For 9 crystals that contain nitrogen we computed the volume per atom, band gap and density at the LDA level in VASP. The results are given in the following table. The mean atomic mass is not a calculated result. It follows directly from the formula.

```
crystal   structure  volume per atom (Å³)  mean atomic mass (u)  band gap (eV)  density (g/cm³)
Al5BN6         P31m                  9.42                 19.15          4.550              3.4
Zr3Si3N8        P-6                 13.27                 33.57          2.061              4.2
MgZrN2         P3m1                 12.30                 35.89          2.209              4.8
Ga3AlN4       P-43m                 10.89                 36.52          2.533              5.6
YSc4InN6       Cmmm                 11.73                 38.97          0.175              5.5
GaN       NiAs type                  9.39                 41.87          1.218              7.4
TaNb2VN4       Pmm2                  9.97                 59.22          0.000              9.9
ZrTaCN         P3m1                 11.54                 74.55          0.000             10.7
LaN       rock salt                 17.74                 76.46          0.000              7.2
```

There is a tendency for a higher mean atomic mass to come with a smaller band gap, with some exceptions. One exception is Ga3AlN4 compared with Zr3Si3N8: Ga3AlN4 has the higher mean atomic mass of the two (36.52 u against 33.57 u), yet its band gap is larger (2.533 eV against 2.061 eV).